# Crystals that contain titanium: Young's modulus, bulk modulus and volume per atom

The following table brings together 19 crystals that contain titanium, with Young's modulus, bulk modulus and volume per atom for each, as calculated with PBE+D3(BJ) in the unnamed program.

```
crystal      structure  Young's modulus (GPa)  bulk modulus (GPa)  volume per atom (Å³)
TiSnTe4           P2/m                     41               37.19                28.668
TiCl4             P2/c                     17               12.30                25.122
TiTeSe            P3m1                     65               38.92                23.021
HfTiSe4          P-3m1                     69               38.57                22.376
ZrTiSe4          P-3m1                     67               38.68                22.362
TiGePTe2           R3m                     52               41.93                22.204
Zr3Hf4TiS16      P-3m1                     70               40.16                21.319
ZrTiSe2S2        P-3m1                     69               38.56                21.265
HfTiSe2S2         P2/m                     69               38.76                21.171
TiSnSeS3          P3m1                     62               38.73                20.744
ZrHf4Ti3S16      P-3m1                     73               41.35                20.428
Ti2Cd2P3Cl3       C2/m                     45               38.01                20.364
ZrTiS4           P-3m1                     74               40.95                19.998
TiPtSe2S2         P2/m                     60               41.69                19.767
Ti2SnS6          P-3m1                     69               41.05                19.724
ZrTiTe2N           R3m                     63               63.45                19.309
Ti2SeS3           P3m1                     79               43.47                18.655
TiS2         CdI2 type                     85               45.95                17.991
TiMoS4           P-6m2                     78               55.15                17.782
```

The bulk modulus and the volume per atom tend to pull in opposite directions: where the bulk modulus is higher, the volume per atom is usually smaller. Not every crystal follows suit. Although TiTeSe exceeds Ti2Cd2P3Cl3 in bulk modulus, with 38.92 GPa against 38.01 GPa, its volume per atom of 23.021 Å³ is larger than that of Ti2Cd2P3Cl3, which is 20.364 Å³. At one end of the range stands TiSnTe4, whose volume per atom of 28.668 Å³ is the largest here. At the other end is TiMoS4, with 17.782 Å³.